Lattice parameter a and elastic constant C13 for a set of crystals of space group I4/mmm that contain nitrogen

For 10 crystals of space group I4/mmm that contain nitrogen, the lattice parameter a and elastic constant C13 were calculated with PBE, using VASP, and the results are collected in the following table.

```
crystal    a (Å)  C13 (GPa)
HfTi2N3     3.09        113
TiNb2N3     3.09        128
Sc2AlN3     3.13        128
HfTi2CN2    3.13        118
Sc2GaN3     3.16        131
Sc2InN3     3.24        118
Zr5CN4      3.27        111
Zr3CN2      3.27        108
Y2Sc2InN5   3.36         93
Sc2BN3      3.38         76
```

A tendency can be seen in the table: where the elastic constant C13 is higher, the lattice parameter a is usually smaller. Exceptions do occur. For Sc2GaN3, an elastic constant C13 of 131 GPa is found together with a lattice parameter a of 3.16 Å, and for HfTi2N3, an elastic constant C13 of 113 GPa together with a lattice parameter a of 3.09 Å. Thus Sc2GaN3 has the higher elastic constant C13, but its lattice parameter a is larger. The series Sc2BN3 76 GPa, Sc2AlN3 128 GPa, Sc2GaN3 131 GPa, Sc2InN3 118 GPa may be considered. A single element is replaced by the next one down its group each time, yet no steady trend in elastic constant C13 is found.